10 crystals with the spinel structure listed. Their net spin moments per atom were calculated with r2SCAN, run in VASP 6.6.1. Relaxation was done separately, with PBE+U. Not computed: mean atomic mass. It is fixed by the formula.

| crystal | net moment per atom (μB) | mean atomic mass (u) |
|---|---|---|
| Mn2InO4 | 1.29 | 41 |
| Cr2CdO4 | 0.86 | 40 |
| Cr2AgO4 | 0.71 | 39 |
| MnSn2O4 | 0.65 | 51 |
| FeNi2O4 | 0.29 | 34 |
| In2CoO4 | 0.00 | 50 |
| MgFe2O4 | 0.00 | 29 |
| CoRh2O4 | 0.00 | 47 |
| Ga2CoO4 | 0.00 | 37 |
| MnTl2O4 | 0.00 | 75 |

Checked net spin moment per atom against mean atomic mass. No clear relation in this set.